Here are the calculated band gap and minimum optical phonon frequency of 10 crystals that contain germanium. Method: r2SCAN+D3(BJ), run in VASP. The mean atomic mass was not computed. It is taken from each formula.

| crystal | structure | band gap (eV) | min. optical phonon at Γ (cm⁻¹) | mean atomic mass (u) |
|---|---|---|---|---|
| GeO2 | CdI2 type | 3.897 | 435 | 34.88 |
| GeO2 | rutile | 2.356 | 161 | 34.88 |
| MgGeAs2 | Pna2_1 | 1.300 | 56 | 61.69 |
| GeS2 | P4_2/nmc | 1.573 | 46 | 45.58 |
| SiGeS4 | I4_1/a | 1.470 | 45 | 38.16 |
| GeI4 | P-43m | 1.250 | 42 | 116.05 |
| GeSiC2 | P-6m2 | 1.782 | 39 | 31.18 |
| GePbBr6 | P312 | 1.292 | -26 | 94.91 |
| GePBr | P6_3mc | 0.442 | -74 | 61.17 |
| SiGe2C | P-6m2 | 0.000 | -191 | 46.34 |

- Of all crystals here, GeO2 (CdI2 type) has the highest minimum optical phonon frequency (435 cm⁻¹) and SiGe2C the lowest minimum optical phonon frequency (-191 cm⁻¹).
- The minimum optical phonon frequency and the band gap mostly go together: a higher minimum optical phonon frequency usually means a larger band gap.
- The trend fails for MgGeAs2 and GeSiC2. MgGeAs2 has the higher minimum optical phonon frequency of the two, 56 cm⁻¹ against 39 cm⁻¹. Still, its band gap is smaller, at 1.300 eV against 1.782 eV.

Imaginary phonon frequencies appear in the table as negative numbers. Any one of them shows that the structure is not stable as it is.